The table below lists the change in volume per atom, density of states near the Fermi level and distance to the site's neighbours of 9 point defects in crystals that contain silicon, calculated with HSE06 in the unnamed code.

<table>
<tr><th>crystal</th><th>crystal structure</th><th>defect</th><th>change in volume (%)</th><th>DOS within 0.4 eV of the Fermi level (states/eV per atom)</th><th>mean distance to neighbours (Å)</th></tr>
<tr><td>WSi2</td><td>I4/mmm</td><td>Au-doped, cell of 27 atoms</td><td>2.031</td><td>0.251</td><td>2.663</td></tr>
<tr><td>MnAl2Si</td><td>P6_3/mmc</td><td>Sn-doped, cell of 32 atoms</td><td>1.532</td><td>0.278</td><td>2.738</td></tr>
<tr><td>ZrNi2Si2</td><td>I4/mmm</td><td>5.56% Ga</td><td>0.517</td><td>0.395</td><td>2.336</td></tr>
<tr><td>YSi2</td><td>I4_1/amd</td><td>Hf-doped, cell of 30 atoms</td><td>-1.173</td><td>0.332</td><td>3.000</td></tr>
<tr><td>BaSi2</td><td>CdI2 type</td><td>5.56% Na</td><td>-0.355</td><td>0.208</td><td>3.237</td></tr>
<tr><td>Pt2Si</td><td>I4/mmm</td><td>Ag-doped, cell of 24 atoms</td><td>1.048</td><td>0.206</td><td>2.729</td></tr>
<tr><td>NiSi</td><td>P2_13</td><td>Ge-doped, cell of 32 atoms</td><td>0.901</td><td>0.253</td><td>2.453</td></tr>
<tr><td>Mn5Si3</td><td>P6_3/mcm</td><td>Fe-doped, cell of 32 atoms</td><td>-0.098</td><td>0.254</td><td>2.648</td></tr>
<tr><td>NiSi2</td><td>fluorite</td><td>Be-doped, cell of 24 atoms</td><td>0.517</td><td>0.232</td><td>2.330</td></tr>
</table>

Within this table there is no discernible connection between the change in volume per atom and the density of states near the Fermi level. At 0.395 states/eV per atom, the density of states near the Fermi level of ZrNi2Si2 with 5.56% Ga is the highest listed, whereas that of Ag-doped Pt2Si, at 0.206 states/eV per atom, is the lowest.